# Calculated work function and surface energy of films that contain niobium

Using SIESTA 5.4.2, the work function and surface energy of 13 films that contain niobium were calculated with PBE. The results are set out in the table below.

```
crystal          crystal structure    film  work function (eV)  surface energy (J/m²)
HfNbC2(11-20)                P-6m2   8.0 Å                3.26                   3.42
Nb2BP(11-20)              P6_3/mmc   8.4 Å                3.89                   2.91
TaNbCN(11-20)                 P3m1   6.0 Å                3.74                   2.86
NbVP2(010)                    Imm2   4.9 Å                4.33                   2.71
TiNbRu2(110)                P4/mmm   6.6 Å                4.20                   2.40
NbWSi4(100)                   C2/m  12.1 Å                4.18                   2.17
NbAl2Ni(100)                 I-4m2   7.6 Å                3.71                   1.94
NbAl(11-20)                WC type  10.3 Å                3.55                   1.88
HfTaNbC3(110)                 I4mm   4.5 Å                3.12                   1.79
Nb3VC2N2(11-20)              P-6m2   7.3 Å                3.18                   1.72
NbWO4(100)                    Cmmm   3.5 Å                5.80                   1.39
Sr2TiNbO6(100)                I4/m  11.3 Å                2.83                   1.21
TiNbO4(100)                   Cmmm  13.4 Å                4.66                   0.62
```

The largest work function in the table belongs to NbWO4(100), at 5.80 eV, and the smallest to Sr2TiNbO6(100), at 2.83 eV. In this table, work function and surface energy show no clear relation to each other.